# Films with (11-20) faces: calculated mean nearest-neighbour distance and surface energy

For 10 films with (11-20) faces, the mean nearest-neighbour distance and surface energy given below were obtained from PET-OMat-S calculations performed in UPET 0.3.1.

```
crystal,crystal structure,film,mean nearest-neighbour distance (Å),surface energy (J/m²)
VN(11-20),WC type,5.5 Å,1.9578,3.024
GdInN2(11-20),R-3m,5.2 Å,2.2880,1.626
CoNiCu(11-20),P3m1,3.7 Å,2.3703,2.195
AlGa4As5(11-20),R3m,8.1 Å,2.4673,0.578
Al2SbAs(11-20),R3m,10.5 Å,2.5205,0.549
GaIn4As3P2(11-20),R3m,6.3 Å,2.5603,0.493
Ca2Y2As2C(11-20),P-6m2,4.2 Å,2.5686,0.581
In2AsP(11-20),R3m,8.5 Å,2.5856,0.490
Al3In2Sb5(11-20),R3m,8.9 Å,2.7207,0.432
Ba2SrSi6(11-20),P-3m1,8.0 Å,2.7454,0.495
```

The data show a tendency for the surface energy to be lower in crystals whose mean nearest-neighbour distance is larger. Ca2Y2As2C(11-20) and Al2SbAs(11-20) depart from this tendency. Ca2Y2As2C(11-20) has the larger mean nearest-neighbour distance (2.5686 Å against 2.5205 Å), yet its surface energy (0.581 J/m²) is higher than that of Al2SbAs(11-20) (0.549 J/m²). Ba2SrSi6(11-20) and In2AsP(11-20) do not follow the tendency either. The mean nearest-neighbour distance of Ba2SrSi6(11-20) (2.7454 Å) is larger than that of In2AsP(11-20) (2.5856 Å), and the surface energy of Ba2SrSi6(11-20) (0.495 J/m²) is nevertheless higher than that of In2AsP(11-20) (0.490 J/m²). The mean nearest-neighbour distance ranges from 1.9578 Å for VN(11-20) to 2.7454 Å for Ba2SrSi6(11-20).